Density and formation energy for crystals that contain vanadium

The table lists density and formation energy for 13 crystals that contain vanadium, calculated with LDA in CP2K.

| crystal | structure | density (g/cm³) | formation energy (eV/atom) |
|---|---|---|---|
| VMoGe4 | Cmme | 8.51 | -0.176 |
| VMoSi4 | Cmme | 5.66 | -0.500 |
| VTeSe | P-3m1 | 6.55 | -0.508 |
| ZrVSe4 | Pc | 6.10 | -0.877 |
| V2CN | P4/mmm | 6.32 | -1.015 |
| VMo3S8 | Imm2 | 4.97 | -1.115 |
| Ti4V3N7 | C2/m | 6.00 | -1.937 |
| Ti5VN6 | C2/m | 5.79 | -2.137 |
| NaVAgF6 | F-43m | 3.52 | -2.473 |
| V2O3 | R-3c | 5.46 | -2.643 |
| VO2 | P4_2/mnm | 4.93 | -2.699 |
| LaYV2O8 | I-4m2 | 4.63 | -3.287 |
| YVO4 | I4_1/a | 5.01 | -3.335 |

Crystals with a higher density mostly have a higher formation energy as well. YVO4 and NaVAgF6 break the pattern. The density of YVO4 is higher (5.01 g/cm³ against 3.52 g/cm³), but its formation energy is lower (-3.335 eV/atom against -2.473 eV/atom).

V2CN likewise runs against the trend. Its density of 6.32 g/cm³ is higher than the 5.66 g/cm³ of VMoSi4, while its formation energy of -1.015 eV/atom is lower than the -0.500 eV/atom of VMoSi4. The density is highest for VMoGe4, at 8.51 g/cm³, and lowest for NaVAgF6, at 3.52 g/cm³.